Results for crystals that contain germanium: density and mean nearest-neighbour distance

The table lists density and mean nearest-neighbour distance for 16 crystals that contain germanium, calculated with GFN1-xTB in tblite 0.8.0. The mean atomic mass is not a result of the calculations, but follows directly from the chemical formula.

```
crystal      structure  density (g/cm³)  mean nearest-neighbour distance (Å)  mean atomic mass (u)
GeSn3             P2/m            5.720                                2.637                 107.2
SiGe2Sn            R3m            4.750                                2.507                  73.0
SiGe6Sn             Pm            4.864                                2.488                  72.8
SiGe2            I-4m2            4.079                                2.476                  57.8
Si3Ge3Sn2           Pm            4.465                                2.463                  67.4
Si5Ge7            P3m1            3.857                                2.462                  54.1
Si3Ge2Sn          P3m1            3.997                                2.460                  58.0
Si2GeSn         P2_1/m            4.129                                2.458                  61.9
TaSi3Ge4          Amm2            5.074                                2.437                  69.5
Si14GeSn          Amm2            2.682                                2.421                  36.5
Ge11C               Cm            5.021                                2.357                  67.6
Ge6SnC              Pm            5.330                                2.302                  70.8
GeC            WC type            6.199                                2.254                  42.3
Si7Ge2Sn3C2         Cm            4.214                                2.191                  51.6
SiGe5C2           P3m1            4.495                                2.179                  51.9
Si4GeC3           P3m1            3.192                                1.974                  27.6
```

Among these crystals, GeSn3 has the largest mean nearest-neighbour distance, 2.637 Å, and Si4GeC3 has the smallest, 1.974 Å. In most pairs of crystals, the one with the higher mean atomic mass also has the larger mean nearest-neighbour distance. The comparison of Ge6SnC with SiGe2 runs against the tendency: the mean atomic mass of Ge6SnC is higher (70.8 u against 57.8 u), whereas its mean nearest-neighbour distance is smaller (2.302 Å against 2.476 Å).